Computed volume per atom, formation energy and Fermi velocity for a set of crystals of two elements

The volume per atom, formation energy and Fermi velocity in this table belong to 12 crystals of two elements and result from calculations with PBEsol in Quantum ESPRESSO 7.5.

| crystal | volume per atom (Å³) | formation energy (eV/atom) | mean Fermi velocity (×10⁵ m/s) |
|---|---|---|---|
| Ni3Pt (Pmmm) | 11.68 | -0.0336 | 2.350 |
| VAl2 (I4/mmm) | 14.49 | -0.0617 | 2.719 |
| VFe (CsCl type) | 11.44 | -0.1501 | 2.810 |
| NiIr (R-3m) | 12.43 | 0.0334 | 3.509 |
| Mo2N (R-3m) | 11.72 | -0.4008 | 4.148 |
| Cd3N (P-6m2) | 17.42 | 0.4990 | 4.788 |
| TaRe2 (CdI2 type) | 15.47 | -0.0420 | 6.252 |
| AlNi (WC type) | 12.16 | -0.4573 | 6.270 |
| NaSn2 (I4/mmm) | 26.86 | -0.1319 | 8.300 |
| CuAu3 (Pmm2) | 15.77 | 0.0129 | 10.621 |
| Au2Sn (I4/mmm) | 19.31 | -0.1167 | 11.460 |
| InSn (C2/m) | 25.80 | -0.0063 | 13.182 |

InSn has the highest Fermi velocity in the table, 13.182 ×10⁵ m/s, and Ni3Pt has the lowest, 2.350 ×10⁵ m/s. As the Fermi velocity rises, the volume per atom tends to rise too. Mo2N and VAl2 go against the tendency. The Fermi velocity of Mo2N is higher (4.148 ×10⁵ m/s, compared with 2.719 ×10⁵ m/s), and still its volume per atom is smaller: 11.72 Å³ compared with 14.49 Å³. If you average the Fermi velocity over the 3 crystals that contain tin, you get 10.981 ×10⁵ m/s. For the remaining crystals you get 4.830 ×10⁵ m/s.